Crystals of space group Pm-3m: longitudinal speed of sound and Debye temperature

We calculated longitudinal speed of sound and Debye temperature for 10 crystals of space group Pm-3m with PBEsol, using ABINIT, and put the results in the table below.

| crystal | longitudinal speed of sound (km/s) | elastic Debye temperature (K) |
|---|---|---|
| Na3AuO | 3.6 | 259 |
| Ag4I3Br | 3.0 | 156 |
| Li4I3Cl | 3.5 | 235 |
| Li3AuO | 4.0 | 341 |
| Lu3TiN4 | 6.3 | 563 |
| LuTi3N4 | 8.2 | 749 |
| Hf4O | 4.4 | 316 |
| Rb3AuO | 2.6 | 152 |
| Ti4C3N | 10.4 | 979 |
| Ba3MgO | 3.3 | 179 |

Ti4C3N has the highest longitudinal speed of sound here, 10.4 km/s. At the other end is Rb3AuO, with 2.6 km/s. There's a general trend here: the higher the longitudinal speed of sound, the higher the Debye temperature, more or less. One exception is Hf4O against Li3AuO: Hf4O has the higher longitudinal speed of sound (4.4 km/s versus 4.0 km/s), but its Debye temperature is lower, 316 K versus 341 K. The 3 crystals that contain titanium have a mean longitudinal speed of sound of 8.3 km/s, the rest 3.5 km/s.